### How crystals that contain copper compare in transverse speed of sound, bulk modulus and Poisson's ratio

For 12 crystals that contain copper, we calculated the transverse speed of sound, bulk modulus and Poisson's ratio. The calculations used PET-OMAD-S and were carried out in UPET 0.3.1. The mean atomic mass needs no simulation. Each formula determines it.

| crystal | structure | transverse speed of sound (km/s) | bulk modulus (GPa) | mean atomic mass (u) | Poisson's ratio |
|---|---|---|---|---|---|
| Cu2ICl | P-4m2 | 1.59 | 53.68 | 72 | 0.38 |
| InCuSe2 | I-42d | 1.86 | 60.18 | 84 | 0.35 |
| Li2CuP | P6_3/mmc | 3.69 | 62.11 | 27 | 0.20 |
| LaCu | CsCl type | 1.38 | 62.79 | 101 | 0.40 |
| CuGe2As3 | Cc | 2.39 | 68.14 | 72 | 0.30 |
| Ga4Cu2P2Se3S | C2 | 2.61 | 73.94 | 61 | 0.30 |
| AlCuTe2 | R-3m | 2.12 | 75.36 | 86 | 0.33 |
| Zn2Cu4SiGeS8 | C2 | 2.85 | 84.71 | 46 | 0.32 |
| Nb3Cu2TeS6 | Amm2 | 2.58 | 85.04 | 60 | 0.31 |
| Al2Cu | I4/mmm | 2.00 | 96.02 | 39 | 0.41 |
| Cu4Au3 | Imm2 | 1.58 | 154.86 | 121 | 0.39 |
| Ti2CuRu | P4/mmm | 2.92 | 160.49 | 65 | 0.32 |

Al2Cu has the highest Poisson's ratio in the table. The lowest belongs to Li2CuP. As a rule, the transverse speed of sound is lower where the Poisson's ratio is higher. The tendency does not hold for Zn2Cu4SiGeS8 and CuGe2As3. Of the two, Zn2Cu4SiGeS8 has the higher Poisson's ratio, at 0.32 compared with 0.30. But its transverse speed of sound of 2.85 km/s is higher than the 2.39 km/s of CuGe2As3. Al2Cu and Cu2ICl also go against the trend. Al2Cu has the higher Poisson's ratio, at 0.41 against 0.38. Yet its transverse speed of sound of 2.00 km/s is higher than the 1.59 km/s of Cu2ICl.